For this table we took 6 crystals of space group Pm-3m that contain nitrogen and ran LDA calculations in GPAW 26.7.0 to get their density and lattice parameter a. As a rule, LDA gives slightly too small volumes and therefore slightly too high densities.

| crystal | density (g/cm³) | a (Å) |
|---|---|---|
| InNi3N | 9.40 | 3.7763 |
| RhRu3N | 11.62 | 3.9161 |
| Ti3InN | 6.49 | 4.1153 |
| Sr3AsN | 4.69 | 4.9948 |
| Sr3SbN | 5.04 | 5.0815 |
| Sr3BiN | 6.02 | 5.1180 |

When we lined up density against lattice parameter a, the crystals with a higher density mostly had a smaller lattice parameter a, though not in every case. Sr3BiN and Sr3AsN were among the cases that broke the trend. With 6.02 g/cm³, Sr3BiN had a density that was higher than the 4.69 g/cm³ of Sr3AsN, and still its lattice parameter a of 5.1180 Å was larger than the 4.9948 Å of Sr3AsN.

Averaged over the 3 crystals that contain strontium, the density came to 5.25 g/cm³, and over the rest to 9.17 g/cm³. Down the group, Sr3AsN 4.69 g/cm³, Sr3SbN 5.04 g/cm³, Sr3BiN 6.02 g/cm³, each step gave a greater value of density than the one before.